Computed Fermi velocities of selected crystals of the CsCl type

This table gives the Fermi velocities of 8 crystals of the CsCl type, as obtained from WC calculations carried out in Elk 10.4.9. Before these calculations, the structures were relaxed with a different method, PBE. The mean atomic mass in the table is not a result of the calculations. It follows directly from the chemical formula.

```json
[
  {"crystal": "TiFe", "mean Fermi velocity (×10⁵ m/s)": 4.1, "mean atomic mass (u)": 51.9},
  {"crystal": "InAg", "mean Fermi velocity (×10⁵ m/s)": 12.0, "mean atomic mass (u)": 111.3},
  {"crystal": "SrHg", "mean Fermi velocity (×10⁵ m/s)": 6.0, "mean atomic mass (u)": 144.1},
  {"crystal": "InCu", "mean Fermi velocity (×10⁵ m/s)": 10.9, "mean atomic mass (u)": 89.2},
  {"crystal": "GaTe", "mean Fermi velocity (×10⁵ m/s)": 8.6, "mean atomic mass (u)": 98.7},
  {"crystal": "InAu", "mean Fermi velocity (×10⁵ m/s)": 10.6, "mean atomic mass (u)": 155.9},
  {"crystal": "SnBi", "mean Fermi velocity (×10⁵ m/s)": 12.6, "mean atomic mass (u)": 163.8},
  {"crystal": "AlFe", "mean Fermi velocity (×10⁵ m/s)": 3.1, "mean atomic mass (u)": 41.4}
]
```

At the two ends of the range in Fermi velocity are SnBi, with 12.6 ×10⁵ m/s, and AlFe, with 3.1 ×10⁵ m/s. In most cases, a higher Fermi velocity goes together with a higher mean atomic mass.

A comparison of InCu with SrHg runs against this tendency: InCu has a higher Fermi velocity (10.9 ×10⁵ m/s against 6.0 ×10⁵ m/s), and yet its mean atomic mass, 89.2 u, is lower than the 144.1 u of SrHg. The 3 crystals that contain indium have a mean Fermi velocity of 11.2 ×10⁵ m/s, compared with 6.9 ×10⁵ m/s for the remaining crystals. The series InCu 10.9 ×10⁵ m/s, InAg 12.0 ×10⁵ m/s, InAu 10.6 ×10⁵ m/s differs in a single element, taken from successive rows of one group, yet the Fermi velocity shows no steady trend along it.